## Calculated bulk modulus, elastic constant C44 and elastic constant C11 for crystals that contain thallium

Listed below are 13 crystals that contain thallium together with their bulk modulus, elastic constant C44 and elastic constant C11, as obtained from calculations with PET-OMAD-S in UPET.

| crystal | structure | bulk modulus (GPa) | C44 (GPa) | C11 (GPa) |
|---|---|---|---|---|
| CaTl2Sn | P4/mmm | 41 | 19 | 57.1 |
| TlPbI3 | cubic perovskite | 20 | 0 | 49.5 |
| AlTlAsP | R3m | 61 | 25 | 106.9 |
| Tl2IBr | P4/mmm | 19 | 2 | 28.0 |
| Tl3BiSe3 | R3m | 23 | 9 | 39.0 |
| MgTlH3 | cubic perovskite | 41 | 22 | 68.9 |
| TlBr | rock salt | 22 | 2 | 49.3 |
| Sr2Zn4InTl | R-3m | 41 | 15 | 62.8 |
| YTlS2 | R-3m | 50 | 28 | 88.5 |
| TlCuTe2 | I-42d | 45 | 21 | 56.3 |
| Li2MgTl | Heusler | 31 | 37 | 39.5 |
| TlAgSe2 | I-42d | 48 | 21 | 57.7 |
| LaTl3 | Cu3Au type | 48 | 23 | 66.7 |

The crystals AlTlAsP and Tl2IBr mark the two ends of the range in elastic constant C11, with 106.9 GPa and 28.0 GPa, respectively. Ordering the crystals by bulk modulus shows that the elastic constant C11 mostly follows. Those with a higher bulk modulus usually have a higher elastic constant C11. The trend does not hold for all pairs. The bulk modulus of TlAgSe2 is higher than that of MgTlH3 (48 GPa against 41 GPa), but its elastic constant C11 is lower (57.7 GPa against 68.9 GPa).